The elastic constant C13, elastic constant C12 and longitudinal speed of sound given below for 13 crystals of three elements come from calculations with PBEsol in VASP 6.6.1.

```
crystal            C13 (GPa)  C12 (GPa)  longitudinal speed of sound (km/s)
AlIrMo2 (P4/mmm)      195.69        108                               5.811
Ti3Ru2W (P4/mmm)      144.68        161                               5.951
B2PN (P-4m2)          118.71         40                              12.703
In3BiO6 (R3)          101.70        141                               5.214
YInN2 (R3m)            81.70         95                               5.410
Ga4SbN3 (P6_3mc)       78.51         82                               5.330
Si4SnC5 (R3m)          60.71        103                               9.696
Zn3TeS2 (I-4m2)        54.28         32                               4.649
Si3Ge5Sn2 (I-4m2)      46.26         24                               5.136
ZnHgSe2 (P3m1)         38.92         44                               3.429
Hg5Se4S (R3m)          37.88         43                               3.016
Ga2InSb3 (I-4m2)       36.11         22                               3.836
Sr2CaTe3 (P-3m1)       26.58         19                               3.749
```

As a rule, though not in every case, the crystals with a higher elastic constant C13 are also those with a higher longitudinal speed of sound. In3BiO6 and Si4SnC5 run against this tendency. Although the elastic constant C13 of In3BiO6 is higher, 101.70 GPa as against 60.71 GPa, its longitudinal speed of sound (5.214 km/s) is lower than that of Si4SnC5 (9.696 km/s). Of all the crystals listed, B2PN has the highest longitudinal speed of sound (12.703 km/s) and Hg5Se4S the lowest (3.016 km/s).